Using rev-vdW-DF2 in Quantum ESPRESSO, the interlayer binding energy and band gap were calculated for 6 sheets that contain bismuth, and the results are tabulated below.

```
crystal,form,binding energy of the two layers (J/m²),band gap (eV)
Bi2Te2Se,"parallel, Te over Bi",0.263,0.61
GeBi2Te4,"parallel, Te over Te",0.187,0.90
GeBiSbS4,"turned 180°, S over a deeper S",0.323,0.00
PbBi2Te4,"parallel, Te over Bi",0.280,0.75
SnBiSbTe4,"turned 180°, Te over Sb",0.310,0.49
SnBiSbS4,"turned 180°, S over a deeper S",0.285,0.61
```

The band gap of GeBi2Te4 is the largest in the table, at 0.90 eV, and that of GeBiSbS4 the smallest, at 0.00 eV. As a tendency, a larger band gap goes with a lower interlayer binding energy. For PbBi2Te4 and Bi2Te2Se the order is different: PbBi2Te4 has the larger band gap (0.75 eV versus 0.61 eV), while its interlayer binding energy (0.280 J/m²) is higher than that of Bi2Te2Se (0.263 J/m²). The mean band gap is 0.37 eV over the 3 crystals that contain antimony and 0.75 eV over the remainder.